# Calculated values of ionisation energy, mean nearest-neighbour distance and electron affinity across films that contain nickel

For 10 films that contain nickel, the ionisation energy, mean nearest-neighbour distance and electron affinity were calculated with r2SCAN+rVV10 using the unnamed plane-wave code, and the results are collected in the table below.

| crystal | crystal structure | film | ionisation energy (eV) | mean nearest-neighbour distance (Å) | electron affinity (eV) |
|---|---|---|---|---|---|
| LaNiBi(110) | half-Heusler | 4.7 Å | 3.314 | 2.49 | 2.623 |
| HfNiGe(110) | half-Heusler | 12.3 Å | 4.232 | 2.46 | 4.088 |
| TiNiGe(110) | half-Heusler | 7.9 Å | 4.297 | 2.36 | 4.123 |
| SrNiO3(10-10) | P6_3mc | 4.6 Å | 4.180 | 1.99 | 2.683 |
| Y2ZnNiO6(11-20) | R-3 | 5.4 Å | 6.459 | 1.93 | 5.800 |
| LiNiSO(11-20) | P3m1 | 6.0 Å | 5.203 | 1.93 | 5.149 |
| BaNiF6(11-20) | R-3m | 11.0 Å | 8.944 | 1.89 | 7.083 |
| NbNiO4(010) | P2/c | 10.9 Å | 7.960 | 1.88 | 7.899 |
| MgNiO3(0001) | R-3 | 13.5 Å | 7.653 | 1.88 | 6.496 |
| NiAsO4(110) | I4_1md | 13.2 Å | 7.478 | 1.80 | 7.392 |

As a rule, though not in every case, the ionisation energy is higher where the electron affinity is larger. Compare NbNiO4(010) with BaNiF6(11-20): the former has the larger electron affinity, at 7.899 eV against 7.083 eV, but its ionisation energy of 7.960 eV is lower than the 8.944 eV of BaNiF6(11-20). At 7.899 eV, the electron affinity of NbNiO4(010) is the largest in the set. At the other end, LaNiBi(110) has an electron affinity of 2.623 eV.